# Calculated values of maximum shift of a host atom and maximum atomic spin moment across point defects in crystals that contain tellurium

The table below lists the calculated maximum shift of a host atom and maximum atomic spin moment of 14 point defects in crystals that contain tellurium. All values were obtained with rVV10 in the unnamed code.

| crystal | crystal structure | defect | max. shift of a host atom (Å) | max. spin moment of an atom (μB) |
|---|---|---|---|---|
| W3MoTeSe7 | Cm | Mo-on-Se antisite (site 3 of 7), cell of 24 atoms | 0.11 | 1.340 |
| MnBi2Te2Se2 | Cm | Te interstitial, cell of 29 atoms | 3.41 | 4.112 |
| WMo3Te7Se | P3m1 | Te vacancy (site 1 of 7), cell of 35 atoms | 1.80 | 0.536 |
| MoTeS | P3m1 | S vacancy (site 3 of 4), cell of 35 atoms | 1.40 | 0.404 |
| GeBi2Sb2Te7 | P3m1 | Bi vacancy (site 1 of 2), cell of 47 atoms | 0.38 | 0.097 |
| FeTe | P4/nmm | Fe vacancy, cell of 31 atoms | 0.12 | 2.175 |
| Mo2TeS3 | P3m1 | Mo-on-Te antisite, cell of 24 atoms | 0.08 | 1.266 |
| W2Mo2TeSe7 | Cm | Mo-on-Se antisite (site 1 of 7), cell of 24 atoms | 0.18 | 1.375 |
| Cr2SiGeTe6 | R3 | Te interstitial, cell of 31 atoms | 1.24 | 2.959 |
| Cr2FeAuTe6 | R3 | Cr vacancy (7-fold site), cell of 29 atoms | 1.13 | 2.950 |
| Mo2Te3Se | P3m1 | Te vacancy (site 2 of 6), cell of 35 atoms | 1.81 | 0.534 |
| W4Te5S3 | P3m1 | S vacancy (site 2 of 3), cell of 47 atoms | 0.06 | 0.019 |
| VSnTe4 | P2/m | C interstitial, cell of 25 atoms | 0.69 | 1.294 |
| WMo3Te8 | P-6m2 | Te vacancy (site 2 of 4), cell of 35 atoms | 1.78 | 0.460 |

Across these crystals, knowing the maximum shift of a host atom says little about the maximum atomic spin moment. Of all the entries, the Te interstitial in MnBi2Te2Se2 reaches the largest maximum atomic spin moment, 4.112 μB, whereas the S vacancy in W4Te5S3 shows the smallest, 0.019 μB. For the 7 crystals that contain molybdenum, the mean maximum atomic spin moment comes to 0.845 μB, against 1.944 μB for all others.